Calculated band gap and maximum atomic spin moment for crystals that contain manganese

AM05+U calculations in VASP supplied the band gap and maximum atomic spin moment of the 7 crystals that contain manganese in the following table. Before these calculations, all structures were relaxed with PBEsol. The mean atomic mass is not a calculated result. It follows directly from the chemical formula.

| crystal | structure | mean atomic mass (u) | band gap (eV) | max. spin moment of an atom (μB) |
|---|---|---|---|---|
| Ba2VMnO6 | P4/mmm | 48 | 0.000 | 3.618 |
| MnAl2Te4 | Fmm2 | 88 | 1.008 | 4.497 |
| Ba2MnCrO6 | P4/mmm | 48 | 0.000 | 3.342 |
| Ba2MnFeO6 | P4/mmm | 48 | 0.000 | 3.743 |
| MnSe | rock salt | 67 | 1.500 | 4.466 |
| MnPb4Te3S2 | C2/m | 133 | 0.159 | 4.545 |
| DyMn2Si2 | I4/mmm | 66 | 0.000 | 4.504 |

Of the crystals in the table, MnPb4Te3S2 has the largest maximum atomic spin moment, at 4.545 μB, and Ba2MnCrO6 the smallest, at 3.342 μB. On the whole, the maximum atomic spin moment is larger where the mean atomic mass is higher. An exception is MnAl2Te4: its mean atomic mass is higher than that of DyMn2Si2 (88 u against 66 u), yet its maximum atomic spin moment is smaller (4.497 μB against 4.504 μB).